### Computed formation energy and volume per atom for crystals of space group Cmcm

The entries in the table are the formation energy and volume per atom of 9 crystals of space group Cmcm, computed with LDA in GPAW 26.7.0.

```
crystal  formation energy (eV/atom)  volume per atom (Å³)
Li4GeO4                     -2.2150                  9.41
Ta2AlC3                     -0.3695                 10.32
VMnO4                       -2.2686                 10.43
LiTaO3                      -2.8156                 13.49
WSiGe                       -0.2102                 13.89
La3NbO7                     -3.6492                 14.22
SrPd                        -0.5685                 25.07
BaPd                        -0.4969                 28.09
CaSn                        -0.7442                 28.13
```

For these crystals, the formation energy and the volume per atom appear to be unrelated. The mean volume per atom is 11.89 Å³ for the 4 crystals that contain oxygen and 21.10 Å³ for all other crystals in the table. The volume per atom ranges from 9.41 Å³ for Li4GeO4 to 28.13 Å³ for CaSn.